For 6 crystals that contain carbon, maximum zone-centre phonon frequency without LO shift and density were computed at the CHGNet 0.3.0 level with the chgnet package, as listed below.

| crystal | max. phonon at Γ, no LO shift (cm⁻¹) | density (g/cm³) |
|---|---|---|
| MgC2 (I4/mmm) | 1799.9 | 2.173 |
| SrC2 (I4/mmm) | 1773.2 | 3.210 |
| Cs2PtC2 (P-3m1) | 1696.7 | 5.176 |
| ZrNbCN (P4/mmm) | 422.5 | 7.317 |
| NbC (rock salt) | 96.2 | 7.617 |
| WC (WC type) | 415.2 | 15.319 |

Where the density is higher, the maximum zone-centre phonon frequency without LO shift is usually lower. Counterexample: WC, density 15.319 g/cm³, maximum zone-centre phonon frequency without LO shift 415.2 cm⁻¹, against NbC, density 7.617 g/cm³, maximum zone-centre phonon frequency without LO shift 96.2 cm⁻¹. The density is higher for WC, the maximum zone-centre phonon frequency without LO shift higher. Of all entries, WC reaches the highest density (15.319 g/cm³), while MgC2 has the lowest (2.173 g/cm³).